A table of volume per atom and density for crystals of space group P4mm that contain copper

Consider the 14 crystals of space group P4mm that contain copper in the table below, whose volume per atom and density have been obtained from PET-OMat-S calculations run in UPET. The mean atomic mass is fixed by the formula, so it is not among the calculated results.

```
crystal,volume per atom (Å³),density (g/cm³),mean atomic mass (u)
TiAlCu2,13.868,6.045,50
Ti4CoNiCu2,13.883,6.521,55
MnAlCoCu,12.352,6.870,51
TiCoNiCu,12.176,7.809,57
AlNiCuMo,12.940,7.865,61
TiNb2NiCu6,13.559,8.250,67
Mn2FeCo2Ni2Cu,11.684,8.252,58
MnCoNiCu,11.486,8.534,59
Nb2CuRu,15.721,9.254,88
HfTiCu3,14.836,9.335,83
TaAlCu2,14.180,9.808,84
FeCu2WSb2,16.495,10.240,102
AlNiCuW,13.001,10.635,83
TiCuRuW,14.420,11.410,99
```

As a rule, though not without exceptions, a larger volume per atom goes together with a higher mean atomic mass in this table. One exception is TiAlCu2 compared with MnCoNiCu. Its volume per atom of 13.868 Å³ exceeds the 11.486 Å³ of MnCoNiCu, while its mean atomic mass of 50 u is lower than the 59 u of MnCoNiCu. The 3 crystals that contain manganese have a mean volume per atom of 11.841 Å³, while the others average 14.098 Å³. The volume per atom is largest for FeCu2WSb2, at 16.495 Å³, and smallest for MnCoNiCu, at 11.486 Å³.